Below are 11 vanadium-doped crystals that contain nitrogen with their change in volume per atom and distance to the site's neighbours, each calculated with PET-MAD-S 1.6 using UPET.

| crystal | crystal structure | defect | change in volume (%) | mean distance to neighbours (Å) |
|---|---|---|---|---|
| Hf2Ti3CN4 | R-3m | V-doped, cell of 40 atoms | -0.533 | 2.1444 |
| TiN | rock salt | V-doped, cell of 32 atoms | -0.605 | 2.1141 |
| ZrTiN2 | R-3m | V-doped, cell of 28 atoms | -0.616 | 2.1632 |
| W2MoN3 | Cm | V-doped, cell of 36 atoms | -0.701 | 2.1622 |
| Ta3N5 | Cmcm | V-doped, cell of 48 atoms | -0.708 | 2.0755 |
| WMo3N4 | P-3m1 | V-doped, cell of 32 atoms | -0.774 | 2.1696 |
| TaN | WC type | V-doped, cell of 36 atoms | -1.000 | 2.2133 |
| TaWMoN3 | P3m1 | V-doped, cell of 24 atoms | -1.214 | 2.1453 |
| TaMoN | P4/nmm | V-doped, cell of 24 atoms | -1.246 | 2.1925 |
| ZrTaN2 | P-6m2 | V-doped, cell of 36 atoms | -1.263 | 2.2200 |
| ZrHfTiN3 | P3m1 | V-doped, cell of 24 atoms | -2.132 | 2.1936 |

- The change in volume per atom spans from -2.132 % for V-doped ZrHfTiN3 to -0.533 % for V-doped Hf2Ti3CN4.
- On the whole, a larger change in volume per atom goes with a smaller distance to the site's neighbours, but not in every case.
- One exception is V-doped Hf2Ti3CN4, with a change in volume per atom of -0.533 % and a distance to the site's neighbours of 2.1444 Å, compared with V-doped Ta3N5, with a change in volume per atom of -0.708 % and a distance to the site's neighbours of 2.0755 Å. Its change in volume per atom is larger, but its distance to the site's neighbours is larger.
- The mean change in volume per atom is -1.337 % for the 3 crystals that contain zirconium and -0.848 % for all others.